**Table of substitution energy, change in volume per atom and distance to the site's neighbours for point defects in crystals that contain vanadium**

The table lists 11 point defects in crystals that contain vanadium together with their substitution energy, change in volume per atom and distance to the site's neighbours, calculated with r2SCAN in the unnamed code.

```
crystal,crystal structure,defect,substitution energy (eV),change in volume (%),mean distance to neighbours (Å)
VB2,P6/mmm,"Hf-doped, cell of 24 atoms",0.0,3.821,2.3652
VSiC2,P3m1,"In-doped, cell of 32 atoms",3.0,2.940,2.1463
V,bcc,"Bi-doped, cell of 32 atoms",0.5,2.444,2.7583
V7Co,Im-3m,"Zr-doped, cell of 32 atoms",1.5,1.979,2.6434
NbVN2,Pmm2,"Ta-doped, cell of 32 atoms",-0.2,1.518,2.1631
V3Pd,Pm-3n,"Nb-doped, cell of 32 atoms",0.2,1.189,2.8278
HfV2,cubic Laves,"W-doped, cell of 24 atoms",-0.7,0.984,2.5960
VSi2,P6_422,"Zn-doped, cell of 27 atoms",1.0,0.806,2.5849
Ta2VB6,R-3m,"Mo-doped, cell of 36 atoms",1.4,0.753,2.4253
VIr3,Cu3Au type,"Ru-doped, cell of 32 atoms",0.4,-0.118,2.6827
TaVC2,R-3m,"Mo-doped, cell of 28 atoms",1.4,-0.303,2.2105
```

The distance to the site's neighbours gives no reliable indication of the change in volume per atom in this set. Of all crystals listed, Hf-doped VB2 has the largest change in volume per atom (3.821 %) and Mo-doped TaVC2 the smallest (-0.303 %). The defect energies are for neutral defects, with atoms exchanged with the pure elements.